## Computed mean nearest-neighbour distance and surface energy across films with (11-20) faces

Using SevenNet 0.13.0 with SevenNet-0, we obtained the mean nearest-neighbour distance and surface energy of 11 films with (11-20) faces, listed below.

| crystal | crystal structure | film | mean nearest-neighbour distance (Å) | surface energy (J/m²) |
|---|---|---|---|---|
| LiGaO2(11-20) | R-3m | 5.8 Å | 1.9321 | 1.30 |
| GaP(11-20) | wurtzite | 3.8 Å | 2.3249 | 0.55 |
| NaBiO3(11-20) | R-3 | 11.2 Å | 2.1537 | 0.81 |
| Co3Ge2(11-20) | P-6m2 | 7.9 Å | 2.3470 | 1.20 |
| Zn2BeSe2S(11-20) | P3m1 | 9.5 Å | 2.2738 | 0.17 |
| Ta2SeC(11-20) | P-6m2 | 9.5 Å | 2.2900 | 1.27 |
| CrSb(11-20) | NiAs type | 6.0 Å | 2.6412 | 0.96 |
| Cu2TeSe(11-20) | P-6m2 | 4.1 Å | 2.4929 | 0.07 |
| ScAgS2(11-20) | R3m | 3.7 Å | 2.4583 | 0.35 |
| MgSiO3(11-20) | R-3 | 4.7 Å | 1.7780 | 1.16 |
| BePdF6(11-20) | R-3 | 4.8 Å | 1.6922 | 0.14 |

At the two ends of the mean nearest-neighbour distance range sit CrSb(11-20), with 2.6412 Å, and BePdF6(11-20), with 1.6922 Å. Across these crystals, the mean nearest-neighbour distance gives little guide to the surface energy. A similar mean nearest-neighbour distance does not mean a similar surface energy: Zn2BeSe2S(11-20) and Ta2SeC(11-20) have 2.2738 Å and 2.2900 Å, but 0.17 J/m² and 1.27 J/m².